Calculations with LDA in SIESTA were carried out for 7 crystals of space group P6_3mc. The table gives the resulting band gaps. The crystal structures used in these calculations had previously been relaxed with PBEsol. The column for mean atomic mass is computed from the formula of each crystal and is independent of the method used. Measured band gaps are typically larger than those calculated with LDA.

| crystal | band gap (eV) | mean atomic mass (u) |
|---|---|---|
| TiGeO4 | 4.30 | 30.75 |
| MgS | 3.33 | 28.18 |
| ZnS | 2.31 | 48.72 |
| CdS | 1.10 | 72.23 |
| MoN | 0.00 | 54.98 |
| YAgSn | 0.00 | 105.16 |
| HgS | 0.00 | 116.33 |

- Along the series ZnS 2.31 eV, CdS 1.10 eV, HgS 0.00 eV, in which a single element is exchanged for the one below it in its group, the band gap becomes smaller at each step.
- In general, the band gap is smaller where the mean atomic mass is higher, with some exceptions.
- The tendency does not hold for TiGeO4 and MgS: with 30.75 u the mean atomic mass of TiGeO4 is higher than the 28.18 u of MgS, while the band gap of TiGeO4, 4.30 eV, is larger than that of MgS, 3.33 eV.